Calculated maximum shift of a host atom, maximum atomic spin moment, outward shift of the neighbours and defect formation energy, point defects in crystals that contain strontium

The table covers 12 point defects in crystals that contain strontium. Their maximum shift of a host atom, maximum atomic spin moment, outward shift of the neighbours and defect formation energy were not measured but calculated, using PBE as implemented in VASP.

```
crystal    crystal structure                                                                  defect  max. shift of a host atom (Å)  max. spin moment of an atom (μB)  mean outward shift of neighbours (Å)  defect formation energy (eV)
Sr2LiCoN2           P4_2/mnm                                             N vacancy, cell of 23 atoms                           0.17                             1.544                                   0.1                          2.78
NaSrIn3P4              P-43m                                            In vacancy, cell of 35 atoms                           0.83                             0.192                                   0.7                          3.11
SrC2                    C2/c                                             C vacancy, cell of 23 atoms                           0.60                             0.736                                  −0.6                          3.13
Sr2H3I                 P-3m1                                             I vacancy, cell of 23 atoms                           0.02                             0.019                                   0.0                          3.50
Sr2FeH6                Fm-3m                                            Fe vacancy, cell of 35 atoms                           0.42                             0.736                                   0.4                          4.35
Sr2NbRuO6               I4/m                                            Sr vacancy, cell of 29 atoms                           0.27                             1.230                                   0.0                          4.63
SrTiO3      cubic perovskite                                     Ti-on-Sr antisite, cell of 40 atoms                           0.05                             1.521                                   0.0                          4.72
Sr2CaO3                P-3m1  Ca vacancy, −2.4% biaxial strain in the (0001) plane, cell of 23 atoms                           0.19                             0.216                                   0.2                          8.12
Sr2ZrSnO6               I4/m                                     Sr-on-Zr antisite, cell of 40 atoms                           0.32                             0.217                                   0.2                          8.43
BaSrMgWO6              F-43m                                      Sr-on-W antisite, cell of 40 atoms                           0.73                             0.449                                   0.3                         10.92
BaSrTi2O6             P4/mmm                                            Ti vacancy, cell of 29 atoms                           0.23                             0.512                                   0.1                         14.12
Sr3Ti2O7              I4/mmm                                            Ti vacancy, cell of 23 atoms                           0.22                             0.621                                   0.1                         14.56
```

The maximum atomic spin moment and the defect formation energy showed no clear relation in this table. The 7 crystals that contain oxygen had a mean defect formation energy of 9.36 eV, the others one of 3.37 eV.

Only neutral defects were considered, and each energy assumes that atoms were exchanged with the pure elements.